Films with (100) faces that contain germanium: ionisation energy, band gap and electron affinity

For 6 films with (100) faces that contain germanium, ionisation energy, band gap and electron affinity were computed at the LAK level using VASP 6.6.1 and are summarized in the table. The calculations used structures relaxed at the r2SCAN level.

| crystal | crystal structure | film | ionisation energy (eV) | band gap (eV) | electron affinity (eV) |
|---|---|---|---|---|---|
| Li2GeO3(100) | Cmc2_1 | 14.5 Å | 6.6 | 4.62 | 1.95 |
| Si5Ge(100) | Imm2 | 5.8 Å, H-capped | 5.1 | 2.04 | 3.01 |
| Si2Ge3Sn(100) | Pmn2_1 | 8.1 Å, H-capped | 4.8 | 1.68 | 3.08 |
| Ge(100) | P4_32_12 | 8.9 Å, H-capped | 5.2 | 1.64 | 3.51 |
| Li2GePbS4(100) | I-42m | 16.2 Å | 6.6 | 2.34 | 4.27 |
| GeO2(100) | rutile | 6.6 Å | 8.9 | 3.20 | 5.72 |

The band gap ranges from 1.64 eV for Ge(100) to 4.62 eV for Li2GeO3(100). A higher ionisation energy is mostly accompanied by a larger band gap. For Ge(100) and Si5Ge(100) the trend does not hold: Ge(100) has the higher ionisation energy (5.2 eV, 5.1 eV for Si5Ge(100)), and its band gap of 1.64 eV is smaller than the 2.04 eV of Si5Ge(100).